**Table of defect formation energy, gap between filled and empty levels and outward shift of the neighbours for point defects in crystals that contain nitrogen**

Here we compare 11 point defects in crystals that contain nitrogen. We calculate their defect formation energy, gap between filled and empty levels and outward shift of the neighbours with PBE, using the unnamed code.

| crystal | crystal structure | defect | defect formation energy (eV) | gap between filled and empty levels (eV) | mean outward shift of neighbours (Å) |
|---|---|---|---|---|---|
| GaInN2 | Cm | Ga vacancy (site 2 of 3), cell of 35 atoms | 6.80 | 0.00 | 0.30 |
| AlGaIn4N6 | Cm | In vacancy (site 1 of 4), cell of 35 atoms | 5.68 | 0.00 | 0.20 |
| Y2ScAlN4 | R3m | Sc vacancy (site 2 of 2), cell of 47 atoms | 8.70 | 0.00 | 0.18 |
| Y2Al2GaInN6 | P1 | N vacancy (site 1 of 6), cell of 35 atoms | 3.41 | 0.20 | 0.17 |
| Al2Ga3In3N8 | Cm | In vacancy (site 3 of 3), cell of 31 atoms | 5.33 | 0.03 | 0.11 |
| Si5GeN8 | Pm | Ge-on-Si antisite (site 2 of 5), cell of 42 atoms | 2.63 | 3.88 | 0.09 |
| AlN | wurtzite | N vacancy, cell of 35 atoms | 3.10 | 0.00 | -0.02 |
| AlGaIn2N4 | P3m1 | Al-on-Ga antisite, cell of 32 atoms | -1.68 | 0.63 | -0.05 |
| Sc2InN3 | Immm | Sc-on-In antisite, cell of 30 atoms | -4.68 | 1.05 | -0.06 |
| Ti2N2O | Cmc2_1 | O vacancy, cell of 29 atoms | 6.03 | 0.27 | -0.08 |
| Sc2AlInN4 | Cm | Al-on-Sc antisite (site 1 of 2), cell of 32 atoms | 1.90 | 1.56 | -0.10 |

On the whole, the crystals with the larger outward shift of the neighbours have the smaller gap between filled and empty levels. The Ge-on-Si antisite in Si5GeN8 and the O vacancy in Ti2N2O break the tendency. The outward shift of the neighbours is larger for the Ge-on-Si antisite in Si5GeN8 (0.09 Å, against -0.08 Å), while the gap between filled and empty levels is larger for the Ge-on-Si antisite in Si5GeN8 (3.88 eV, against 0.27 eV).

If we take the 5 crystals that contain gallium, their outward shift of the neighbours averages 0.15 Å. The rest average 0.00 Å. The outward shift of the neighbours ranges from -0.10 Å for the Al-on-Sc antisite in Sc2AlInN4 to 0.30 Å for the Ga vacancy in GaInN2. All defects here carry no charge. We compute their energies for atoms exchanged with the pure elements.